A look at effective electron mass and effective hole mass in crystals of four elements

None of the numbers below were measured. The effective electron mass and effective hole mass of these 7 crystals of four elements were calculated with HSE06 in VASP. The structures themselves were not relaxed in these calculations. That step had been done earlier with r2SCAN. One property here is not a result of the calculations at all: the mean atomic mass follows from the formula alone.

| crystal | structure | electron mass (mₑ) | hole mass (mₑ) | mean atomic mass (u) |
|---|---|---|---|---|
| Al2InAsP2 | P3m1 | 0.3 | 0.282 | 51 |
| Ag2BiSbO4 | C2 | 0.7 | 2.386 | 76 |
| Al6SbAs3P2 | P3m1 | 0.4 | 0.288 | 48 |
| Na2BiSbO4 | C2 | 0.4 | 1.129 | 55 |
| Cs2BiSbO4 | C2 | 0.9 | 3.405 | 83 |
| CuAu2PS4 | I-4 | 0.2 | 0.707 | 77 |
| Mg2ZnCdO4 | P3m1 | 0.3 | 1.222 | 36 |

No crystal in the table exceeds the effective electron mass of Cs2BiSbO4, at 0.9 mₑ, and none falls below that of CuAu2PS4, at 0.2 mₑ. Here effective electron mass and effective hole mass go hand in hand. Where the effective electron mass is larger, the effective hole mass is usually larger too. Compare Al6SbAs3P2 with Mg2ZnCdO4. Al6SbAs3P2 has a larger effective electron mass, 0.4 mₑ against 0.3 mₑ, and still its effective hole mass, at 0.288 mₑ, is smaller than that of Mg2ZnCdO4, at 1.222 mₑ. On average, the effective electron mass is 0.7 mₑ for the 3 crystals that contain bismuth and 0.3 mₑ for the others.